**Results for films with (11-20) faces: ionisation energy, surface energy and band gap**

This table holds calculated ionisation energy, surface energy and band gap for 16 films with (11-20) faces. The method was PBEsol, run in VASP 6.6.1.

| crystal | crystal structure | film | ionisation energy (eV) | surface energy (J/m²) | band gap (eV) |
|---|---|---|---|---|---|
| Li2SnN2(11-20) | P-3m1 | 4.9 Å | 4.3 | 1.62 | 0.508 |
| MgTiNi2Bi2(11-20) | R3m | 4.3 Å | 4.2 | 1.11 | 0.276 |
| Zn2TeSe(11-20) | P3m1 | 4.1 Å | 5.8 | 0.26 | 2.731 |
| NaBiTe2(11-20) | R3m | 7.9 Å | 4.9 | 0.18 | 0.952 |
| YAl2InN4(11-20) | R3m | 4.7 Å | 4.4 | 1.27 | 0.975 |
| Zn3BeSeS3(11-20) | R3m | 5.6 Å | 6.0 | 0.48 | 2.165 |
| La2BiSb(11-20) | R-3m | 4.6 Å | 3.9 | 0.88 | 0.751 |
| GaIn4As4P(11-20) | R3m | 8.4 Å | 5.0 | 0.55 | 1.000 |
| Cd5TeSeS3(11-20) | R3m | 6.4 Å | 5.6 | 0.36 | 1.575 |
| NaInSe2(11-20) | R-3m | 4.0 Å | 5.6 | 0.25 | 2.252 |
| MgCdSe2(11-20) | R-3m | 3.9 Å | 5.3 | 0.47 | 1.237 |
| MgSnO3(11-20) | R-3 | 10.6 Å | 6.8 | 1.63 | 1.371 |
| Ga5As2P3(11-20) | R3m | 7.8 Å | 5.2 | 0.77 | 1.019 |
| ZnS(11-20) | wurtzite | 9.5 Å | 6.1 | 0.48 | 2.624 |
| CaCd2As2(11-20) | P-3m1 | 6.6 Å | 4.4 | 0.76 | 0.198 |
| GaCuS2(11-20) | P3m1 | 7.5 Å | 5.2 | 0.31 | 1.055 |

In most pairs of crystals, the one with the higher ionisation energy also has the larger band gap. MgSnO3(11-20) is an exception. Its ionisation energy is higher than that of Zn2TeSe(11-20), 6.8 eV against 5.8 eV. Yet its band gap is smaller, 1.371 eV against 2.731 eV. Averaged over the 3 crystals that contain zinc, the band gap is 2.507 eV. Averaged over the others, it is 1.013 eV. Zn2TeSe(11-20) has the largest band gap in the table, at 2.731 eV. CaCd2As2(11-20) has the smallest, at 0.198 eV.